## Table of distance to the site's neighbours and substitution energy for point defects in crystals that contain hydrogen

Listed here are the distance to the site's neighbours and substitution energy of 8 point defects in crystals that contain hydrogen. Each value was computed with PBEsol in GPAW 26.7.0.

\begin{tabular}{lrrrr}
\hline
crystal & crystal structure & defect & mean distance to neighbours (Å) & substitution energy (eV) \\
\hline
SrGaGeH & P3m1 & La-doped, cell of 36 atoms & 2.396 & -0.2 \\
Si3H & – & Sb-doped, sheet, cell of 32 atoms & 2.555 & 1.1 \\
KHS & Pmc2\_1 & P-doped, cell of 24 atoms & 1.449 & 2.8 \\
Hf2HC & R-3m & N-doped, cell of 28 atoms & 2.228 & -1.8 \\
LuH2 & I4/mmm & Y-doped, −2\% biaxial strain in the (001) plane, cell of 24 atoms & 2.180 & -0.1 \\
NaH & rock salt & Sn-doped, cell of 32 atoms & 2.496 & 3.1 \\
Li2PtH4 & I4/mmm & Ag-doped, cell of 28 atoms & 1.689 & 2.8 \\
CuH & wurtzite & Pt-doped, cell of 36 atoms & 1.795 & 0.0 \\
\hline
\end{tabular}

The distance to the site's neighbours is largest for Sb-doped Si3H (2.555 Å) and smallest for P-doped KHS (1.449 Å). Sorting these crystals by distance to the site's neighbours gives no clear order in substitution energy. The energies are for neutral defects. The reference for exchanged atoms is the pure elements.